## Computed shear modulus and mean nearest-neighbour distance of crystals that contain chromium

SevenNet calculations with SevenNet-l3i5 give the shear modulus and mean nearest-neighbour distance of the 11 crystals that contain chromium listed here.

```
crystal              shear modulus (GPa)  mean nearest-neighbour distance (Å)
CrCoB2 (Pmn2_1)                       98                                1.963
CrMoN2 (Cc)                          149                                2.065
Cr2FeCoMo2B4 (P2/m)                  119                                2.079
CrMoC2 (Pmm2)                        169                                2.094
Hf4Cr2C3N3 (Pm)                       73                                2.104
Hf2CrN3 (P-3m1)                      109                                2.175
Rb2NaCrF6 (Fm-3m)                     22                                2.212
CrFeNi2 (Pmmm)                        87                                2.446
CrPd3Rh5 (Imm2)                       64                                2.633
ZrCrAgSe4 (P2/m)                      13                                2.645
CrFeTe2 (Pmma)                        34                                2.718
```

Crystals with a higher shear modulus mostly have a smaller mean nearest-neighbour distance. Compared with CrCoB2, CrMoC2 has a higher shear modulus, 169 GPa against 98 GPa, but a larger mean nearest-neighbour distance, 2.094 Å against 1.963 Å. The trend also fails for CrPd3Rh5 versus Rb2NaCrF6, where the higher shear modulus of CrPd3Rh5 (64 GPa vs. 22 GPa) is accompanied by a larger mean nearest-neighbour distance (2.633 Å vs. 2.212 Å).